# A table of crystals of space group Cmmm with their density and volume per atom

We calculated the density and volume per atom for 10 crystals of space group Cmmm with PBEsol in VASP 6.6.1. The results are given in the table. Only the mean atomic mass was independent of the calculations, being fixed by the formula of each crystal.

```
crystal	density (g/cm³)	mean atomic mass (u)	volume per atom (Å³)
W2MoSe9	5.11	97.9	31.789
NbPO4	5.52	31.3	9.425
GaCuO2	5.55	41.3	12.355
Ge3PbO8	7.28	46.1	10.518
LaGaInNi	7.54	95.5	21.052
SnPb3Te4	7.90	156.3	32.872
AlTl	8.29	115.7	23.176
InWO4	8.30	60.4	12.092
Hf3NbO8	10.02	63.0	10.443
Ta5W	17.42	181.4	17.294
```

The table showed a tendency for the mean atomic mass to be higher in crystals whose volume per atom was larger. Comparing W2MoSe9 with Ta5W gave a counterexample. The volume per atom of W2MoSe9, 31.789 Å³, was larger than that of Ta5W, 17.294 Å³, whereas its mean atomic mass, 97.9 u, was lower than the 181.4 u found for Ta5W. Averaged over the 5 crystals that contain oxygen, the volume per atom was 10.967 Å³. The remaining crystals averaged 25.237 Å³.